Table 1 gives calculated values of minimum direct gap and lattice parameter a for 9 crystals of space group I-42d that contain antimony. The calculations used r2SCAN and were run in the unnamed code. Unlike the other columns, the mean atomic mass comes from the formula alone.

```
crystal,mean atomic mass (u),minimum direct gap (eV),a (Å)
MgGeSb2,85.1,0.7,6.43
InAlSb2,96.3,1.0,6.36
Hf2InPt2Sb,164.0,1.0,6.34
ZnSnSb2,106.9,0.2,6.31
Hf2AlPt2Sb,149.3,1.1,6.27
GaAlSb2,85.1,1.2,6.16
ZnGeSb2,95.4,0.2,6.12
Ti2GaPt2Sb,112.9,0.9,6.09
BeSnSb2,92.8,0.5,6.08
```

The table shows no clear relation between the lattice parameter a and the minimum direct gap. At 6.43 Å, the lattice parameter a of MgGeSb2 is the largest in the set. At 6.08 Å, that of BeSnSb2 is the smallest.